Table of calculated Poisson's ratio and Debye temperature: crystals of space group R3m

The table lists the Poisson's ratio and Debye temperature of 10 crystals of space group R3m, calculated with SevenNet-0 in SevenNet. We take the mean atomic mass from the formula, not from the calculations. These results do not establish that every crystal listed can be synthesised. Some are known only as calculated structures.

| crystal | Poisson's ratio | mean atomic mass (u) | elastic Debye temperature (K) |
|---|---|---|---|
| Al2In3As4P | 0.332 | 73 | 230 |
| Al2AsP | 0.309 | 40 | 412 |
| Ta2VCo6Ni3 | 0.383 | 79 | 337 |
| ScFeSb2O6 | 0.342 | 44 | 300 |
| AlInCdO4 | 0.390 | 45 | 350 |
| ZnSnTeSe | 0.343 | 98 | 173 |
| SiGe9 | 0.354 | 68 | 212 |
| Si8Ge5C | 0.310 | 43 | 374 |
| ZnCdO2 | 0.389 | 52 | 285 |
| LiMg2Co3O8 | 0.324 | 26 | 454 |

The table shows a tendency for the mean atomic mass to decrease as the Debye temperature increases. Counter to this tendency, the mean atomic mass of Ta2VCo6Ni3 (79 u) is higher than that of SiGe9 (68 u), even though the Debye temperature of Ta2VCo6Ni3 is higher (337 K vs 212 K). The highest Debye temperature belongs to LiMg2Co3O8 (454 K), the lowest to ZnSnTeSe (173 K).